## Maximum atomic spin moment, outward shift of the neighbours and gap between filled and empty levels in point defects in crystals that contain sulfur

None of the numbers in this table were measured. They are the maximum atomic spin moment, outward shift of the neighbours and gap between filled and empty levels of 7 point defects in crystals that contain sulfur, computed with PBEsol in GPAW 26.7.0.

```
crystal     crystal structure                                                      defect  max. spin moment of an atom (μB)  mean outward shift of neighbours (Å)  gap between filled and empty levels (eV)
NaCrS2                   R-3m                                 S vacancy, cell of 27 atoms                             2.755                                  0.03                                      0.23
Zn2Hg2SeS3               P3m1  Se-on-Hg antisite (next to 3 S and 1 Se), cell of 32 atoms                             0.454                                 -0.01                                      0.12
PbS                 rock salt                          S-on-Pb antisite, cell of 32 atoms                             0.449                                  0.03                                      0.00
Rb4MoS4                 P-43m                                 S vacancy, cell of 35 atoms                             1.520                                  0.58                                      0.34
K3Na3B2S6                 P-1             B-on-S antisite (site 1 of 3), cell of 28 atoms                             0.075                                  0.23                                      0.57
LiAlS2                   P3m1                                Al vacancy, cell of 35 atoms                             0.273                                  0.12                                      0.47
Ga2TeS2                I4_1md                         Ga-on-Te antisite, cell of 30 atoms                             0.188                                 -0.05                                      0.07
```

The largest outward shift of the neighbours belongs to the S vacancy in Rb4MoS4 (0.58 Å), while the Ga-on-Te antisite in Ga2TeS2 has the smallest (-0.05 Å). The outward shift of the neighbours and the gap between filled and empty levels are broadly linked, in that crystals with a larger outward shift of the neighbours mostly show a larger gap between filled and empty levels. One exception is the S-on-Pb antisite in PbS. Its outward shift of the neighbours of 0.03 Å is larger than the -0.01 Å of the Se-on-Hg antisite in Zn2Hg2SeS3, but its gap between filled and empty levels, at 0.00 eV, is smaller than that of the Se-on-Hg antisite in Zn2Hg2SeS3, at 0.12 eV.